The table below lists 19 crystals of four elements with their mean nearest-neighbour distance, net spin moment per atom and degree of spin polarisation near the Fermi level, all of them calculated with PBE+D3(BJ) in VASP 6.6.1.

```json
[
  {"crystal": "VInTe2Se2 (P-6m2)", "mean nearest-neighbour distance (Å)": 2.7354, "net moment per atom (μB)": 0.201, "degree of spin polarisation (%)": 13.10},
  {"crystal": "Hf2VTe3Se3 (P3m1)", "mean nearest-neighbour distance (Å)": 2.6741, "net moment per atom (μB)": 0.129, "degree of spin polarisation (%)": 48.18},
  {"crystal": "NbReTe2Se2 (P3m1)", "mean nearest-neighbour distance (Å)": 2.6176, "net moment per atom (μB)": 0.018, "degree of spin polarisation (%)": 4.06},
  {"crystal": "TiVTe2Se2 (Pm)", "mean nearest-neighbour distance (Å)": 2.5695, "net moment per atom (μB)": 0.209, "degree of spin polarisation (%)": 40.87},
  {"crystal": "ZrV2Se5S (P3m1)", "mean nearest-neighbour distance (Å)": 2.5242, "net moment per atom (μB)": 0.217, "degree of spin polarisation (%)": 41.11},
  {"crystal": "TiSnSeS3 (P3m1)", "mean nearest-neighbour distance (Å)": 2.5167, "net moment per atom (μB)": 0.018, "degree of spin polarisation (%)": 13.07},
  {"crystal": "MgCuBr3Cl (Cm)", "mean nearest-neighbour distance (Å)": 2.4945, "net moment per atom (μB)": 0.157, "degree of spin polarisation (%)": 57.89},
  {"crystal": "MgMnPCl (R3m)", "mean nearest-neighbour distance (Å)": 2.4897, "net moment per atom (μB)": 1.085, "degree of spin polarisation (%)": 64.08},
  {"crystal": "VSnSe3S (Pm)", "mean nearest-neighbour distance (Å)": 2.4879, "net moment per atom (μB)": 0.122, "degree of spin polarisation (%)": 49.83},
  {"crystal": "ReMoSe3S (P3m1)", "mean nearest-neighbour distance (Å)": 2.4787, "net moment per atom (μB)": 0.030, "degree of spin polarisation (%)": 5.80},
  {"crystal": "TiReSe2S2 (P-6m2)", "mean nearest-neighbour distance (Å)": 2.4671, "net moment per atom (μB)": 0.127, "degree of spin polarisation (%)": 50.98},
  {"crystal": "TiMoTeS3 (P3m1)", "mean nearest-neighbour distance (Å)": 2.4668, "net moment per atom (μB)": 0.060, "degree of spin polarisation (%)": 37.44},
  {"crystal": "HfNbVS6 (P3m1)", "mean nearest-neighbour distance (Å)": 2.4536, "net moment per atom (μB)": 0.115, "degree of spin polarisation (%)": 33.68},
  {"crystal": "TaVSe2S2 (P3m1)", "mean nearest-neighbour distance (Å)": 2.4514, "net moment per atom (μB)": 0.152, "degree of spin polarisation (%)": 20.27},
  {"crystal": "VInSe2S2 (Cm)", "mean nearest-neighbour distance (Å)": 2.4337, "net moment per atom (μB)": 0.333, "degree of spin polarisation (%)": 83.53},
  {"crystal": "TaVSnS6 (P312)", "mean nearest-neighbour distance (Å)": 2.4323, "net moment per atom (μB)": 0.131, "degree of spin polarisation (%)": 59.24},
  {"crystal": "VMo2Se3S3 (P3m1)", "mean nearest-neighbour distance (Å)": 2.4225, "net moment per atom (μB)": 0.081, "degree of spin polarisation (%)": 38.81},
  {"crystal": "VAlSe2S2 (Pm)", "mean nearest-neighbour distance (Å)": 2.3739, "net moment per atom (μB)": 0.038, "degree of spin polarisation (%)": 34.55},
  {"crystal": "V2AsPS6 (Cm)", "mean nearest-neighbour distance (Å)": 2.2265, "net moment per atom (μB)": 0.400, "degree of spin polarisation (%)": 99.85}
]
```

Looking across the table, a larger net spin moment per atom tends to come with a higher degree of spin polarisation near the Fermi level. Compare VInTe2Se2 with VSnSe3S. The net spin moment per atom is larger for VInTe2Se2 (0.201 μB against 0.122 μB), but the degree of spin polarisation near the Fermi level of VInTe2Se2 is lower (13.10 % against 49.83 %). Of all the crystals here, the degree of spin polarisation near the Fermi level is highest for V2AsPS6 (99.85 %) and lowest for NbReTe2Se2 (4.06 %). The 3 crystals that contain rhenium have a mean degree of spin polarisation near the Fermi level of 20.28 %, while the others average 45.97 %.